### Computed minimum direct gaps for crystals that contain phosphorus

Calculated values of minimum direct gaps for 8 crystals that contain phosphorus are collected in the table. The calculations used LDA in Quantum ESPRESSO. All structures come from an earlier relaxation with PBE, a different method. Unlike the other columns, the mean atomic mass comes from the formula, not from the calculations.

```
crystal    structure  mean atomic mass (u)  minimum direct gap (eV)
AlInAsP         P3m1                    62                      0.4
Ga6AsP5           R3                    54                      1.0
AlGa2P3         Imm2                    43                      1.8
Al2GaP2N       I-4m2                    33                      0.3
Al3GaP2N2         Pm                    30                      0.7
GaPO4         P3_121                    27                      4.4
GaPO4            I-4                    27                      4.7
BP          wurtzite                    21                      2.7
```

The mean atomic mass and the minimum direct gap tend to move in opposite directions: a crystal whose mean atomic mass is higher usually has a smaller minimum direct gap. Compare Ga6AsP5 with Al2GaP2N: Ga6AsP5 has the higher mean atomic mass, 54 u against 33 u, and still its minimum direct gap (1.0 eV) is larger than that of Al2GaP2N (0.3 eV). Comparing AlGa2P3 with Al3GaP2N2 gives a further exception: the mean atomic mass is higher for AlGa2P3 (43 u) than for Al3GaP2N2 (30 u), but the minimum direct gap is larger for AlGa2P3 (1.8 eV) than for Al3GaP2N2 (0.7 eV). Of the crystals in the table, GaPO4 (I-4) has the largest minimum direct gap, 4.7 eV, and Al2GaP2N the smallest minimum direct gap, 0.3 eV.